The table lists the ionisation energy and band gap of 13 films with (11-20) faces. We calculate all values with RPBE in SIESTA. We relax all crystal structures with PBE before these calculations.

\begin{tabular}{lrrrr}
\hline
crystal & crystal structure & film & ionisation energy (eV) & band gap (eV) \\
\hline
LaGaO3(11-20) & R-3c & 8.4 Å & 5.806 & 2.7 \\
Cd2HgSeS2(11-20) & P3m1 & 8.5 Å & 5.572 & 1.5 \\
AlGaPN(11-20) & P3m1 & 7.1 Å & 5.179 & 1.2 \\
AlAs(11-20) & wurtzite & 4.0 Å & 5.486 & 2.1 \\
MgZn4Te5(11-20) & R3m & 6.6 Å & 5.253 & 2.0 \\
Ba3SbN(11-20) & P6\_3/mmc & 7.6 Å & 1.395 & 0.8 \\
In2SbAs(11-20) & R3m & 9.1 Å & 4.566 & 0.8 \\
YAlO3(11-20) & R-3c & 8.0 Å & 6.125 & 4.0 \\
Ga2O3(11-20) & R-3 & 7.6 Å & 7.551 & 2.2 \\
Mg2Cd2TeSe3(11-20) & P3m1 & 4.4 Å & 5.938 & 2.8 \\
Mg2Zn2HgTe5(11-20) & R3m & 4.5 Å & 5.500 & 2.5 \\
Mg2ZnHgTe4(11-20) & R3m & 11.4 Å & 5.256 & 1.7 \\
AlB2P3(11-20) & P3m1 & 8.5 Å & 4.972 & 0.5 \\
\hline
\end{tabular}

Ga2O3(11-20) has the highest ionisation energy in the table (7.551 eV), and Ba3SbN(11-20) has the lowest ionisation energy (1.395 eV). A larger band gap mostly goes with a higher ionisation energy in this set. Compared with Ga2O3(11-20), LaGaO3(11-20) has a larger band gap (2.7 eV against 2.2 eV), yet a lower ionisation energy (5.806 eV against 7.551 eV), contrary to the trend.